Calculated change in volume per atom and distance to the site's neighbours for point defects in crystals that contain aluminium

Calculations with PET-MAD-S 1.6 in UPET gave the change in volume per atom and distance to the site's neighbours of the 11 point defects in crystals that contain aluminium listed here.

| crystal | crystal structure | defect | change in volume (%) | mean distance to neighbours (Å) |
|---|---|---|---|---|
| Al3In3Sb5As | Pmm2 | Ge-doped, cell of 24 atoms | -1.30 | 2.6079 |
| LiAl | Fd-3m | 6.25% Zn | -1.13 | 2.6670 |
| AlGaIn2Sb4 | I-42m | Zn-doped, cell of 32 atoms | -0.31 | 2.6414 |
| Al2GaInSb4 | P3m1 | Cd-doped, cell of 32 atoms | -0.28 | 2.7498 |
| AlInP2 | P3m1 | 11.1% Zn | -0.18 | 2.4247 |
| Al4GaAs5 | Imm2 | 10% Ge | 0.45 | 2.4217 |
| ZnAl4CdO8 | F-43m | 12.5% Ge | 1.14 | 1.9351 |
| Al2GaP3 | C222 | Sn-doped, cell of 24 atoms | 1.81 | 2.5005 |
| AlAgS2 | P3m1 | Pb-doped, cell of 36 atoms | 1.81 | 2.7892 |
| Al2Cu | I4/mcm | 12.5% Nb | 3.91 | 2.6580 |
| Al3Ni2 | R-3m | 25% Pd | 3.97 | 2.6894 |

No clear relation between distance to the site's neighbours and change in volume per atom was seen in this table.